**Calculated substitution energy and change in volume per atom of point defects in crystals that contain beryllium**

This table holds calculated substitution energy and change in volume per atom for 12 point defects in crystals that contain beryllium. The method was PET-OMat-S, and the program was UPET 0.3.1.

| crystal | crystal structure | defect | substitution energy (eV) | change in volume (%) |
|---|---|---|---|---|
| Be3Te2S | Cc | Li-doped, cell of 36 atoms | -0.4 | 1.30 |
| Be4GaRe | F-43m | Ge-doped, cell of 48 atoms | 0.2 | 0.01 |
| BeCdSn2P4 | I-4 | In-doped, cell of 32 atoms | 0.2 | 0.02 |
| MgZn4BeSe6 | P3m1 | In-doped, cell of 36 atoms | 1.1 | 1.91 |
| Be4NiSi | F-43m | Al-doped, cell of 24 atoms | 1.6 | 4.95 |
| ZnBeO2 | P3m1 | Li-doped, cell of 36 atoms | 1.6 | 2.40 |
| LiBeAs | P4/nmm | Sn-doped, cell of 24 atoms | 1.9 | 2.02 |
| BeSe | zinc blende | Ag-doped, cell of 54 atoms | 2.2 | 2.13 |
| BeSiN2 | Pna2_1 | Ge-doped, cell of 32 atoms | 2.5 | 1.25 |
| BeTe | zinc blende | Sn-doped, cell of 54 atoms | 3.3 | 0.10 |
| Zn6Be2TeSeS6 | Pm | Bi-doped, cell of 32 atoms | 3.5 | 3.36 |
| Be2Al3GaO8 | Pm | Ge-doped, cell of 42 atoms | 4.7 | 0.53 |

The substitution energy and the change in volume per atom show no clear relation in this table. Top of the range in change in volume per atom: Al-doped Be4NiSi, 4.95 %. Bottom: Ge-doped Be4GaRe, 0.01 %. The defects are neutral. Their energies are for atoms exchanged with the pure elements.